The following table contains calculated electron affinity, ionisation energy and band gap for 14 sheets that contain chlorine. The calculations were done with LDA in VASP. Before these calculations, I relaxed all structures with PBE+D3(BJ).

```json
[
  {"crystal": "AlAgCl4", "form": "single layer", "electron affinity (eV)": 3.6, "ionisation energy (eV)": 6.61, "band gap (eV)": 3.0},
  {"crystal": "LuYCl6", "form": "4 layers", "electron affinity (eV)": 3.8, "ionisation energy (eV)": 8.32, "band gap (eV)": 4.6},
  {"crystal": "MgCdCl4", "form": "single layer", "electron affinity (eV)": 4.0, "ionisation energy (eV)": 8.14, "band gap (eV)": 4.1},
  {"crystal": "NbS2Cl2", "form": "2 layers", "electron affinity (eV)": 4.3, "ionisation energy (eV)": 5.73, "band gap (eV)": 1.4},
  {"crystal": "Bi2PICl2", "form": "2 layers", "electron affinity (eV)": 4.4, "ionisation energy (eV)": 5.33, "band gap (eV)": 1.0},
  {"crystal": "CdBiClO2", "form": "2 layers", "electron affinity (eV)": 4.4, "ionisation energy (eV)": 7.31, "band gap (eV)": 2.9},
  {"crystal": "Ga2Te2ICl", "form": "4 layers", "electron affinity (eV)": 4.4, "ionisation energy (eV)": 5.80, "band gap (eV)": 1.4},
  {"crystal": "CdCl2", "form": "2 layers", "electron affinity (eV)": 4.7, "ionisation energy (eV)": 8.15, "band gap (eV)": 3.5},
  {"crystal": "CuTe2Cl", "form": "2 layers", "electron affinity (eV)": 4.7, "ionisation energy (eV)": 5.31, "band gap (eV)": 0.6},
  {"crystal": "NaBiCl4", "form": "single layer", "electron affinity (eV)": 5.1, "ionisation energy (eV)": 7.75, "band gap (eV)": 2.7},
  {"crystal": "In2NCl", "form": "2 layers", "electron affinity (eV)": 5.1, "ionisation energy (eV)": 6.07, "band gap (eV)": 1.0},
  {"crystal": "BiClO", "form": "2 layers", "electron affinity (eV)": 5.2, "ionisation energy (eV)": 7.70, "band gap (eV)": 2.5},
  {"crystal": "Re3Se4Cl", "form": "2 layers", "electron affinity (eV)": 5.4, "ionisation energy (eV)": 6.45, "band gap (eV)": 1.0},
  {"crystal": "NaNbCl6", "form": "single layer", "electron affinity (eV)": 5.6, "ionisation energy (eV)": 7.78, "band gap (eV)": 2.2}
]
```

- As a rule, though with some exceptions, I find a higher ionisation energy for crystals whose band gap is larger.
- The tendency does not hold for AlAgCl4 and NaNbCl6. The band gap of AlAgCl4 is larger (3.0 eV, against 2.2 eV for NaNbCl6). Its ionisation energy is lower (6.61 eV, against 7.78 eV).
- Averaged over the 3 crystals that contain cadmium, the band gap is 3.5 eV. For the remaining crystals, the mean is 1.9 eV.